**Work function and density of states near the Fermi level for a set of films with (100) faces that contain nitrogen**

The table lists the work function and density of states near the Fermi level of 8 films with (100) faces that contain nitrogen, calculated with PBE in SIESTA 5.4.2. The geometries used here had been relaxed with PBEsol.

```
crystal         crystal structure    film  work function (eV)  DOS within 0.2 eV of the Fermi level (states/eV per atom)
ZrHfTi2N4(100)             I4/mmm   6.6 Å               2.299                                                       0.42
TaNbN2(100)                  Imm2   5.9 Å               3.742                                                       0.54
Nb4CN2(100)                 I-4m2   4.4 Å               3.002                                                       0.59
Ta2Mo2CN(100)               I-4m2   8.7 Å               3.612                                                       0.72
TaNb3N4(100)                 Imm2   4.4 Å               3.593                                                       0.72
NbVN2(100)                   Imm2   5.7 Å               3.660                                                       0.78
Zr2N(100)                  rutile  10.7 Å               2.525                                                       0.89
WMo3N2(100)                  Imm2   4.2 Å               3.481                                                       0.91
```

Sorting by the work function does not bring the density of states near the Fermi level into any recognizable order.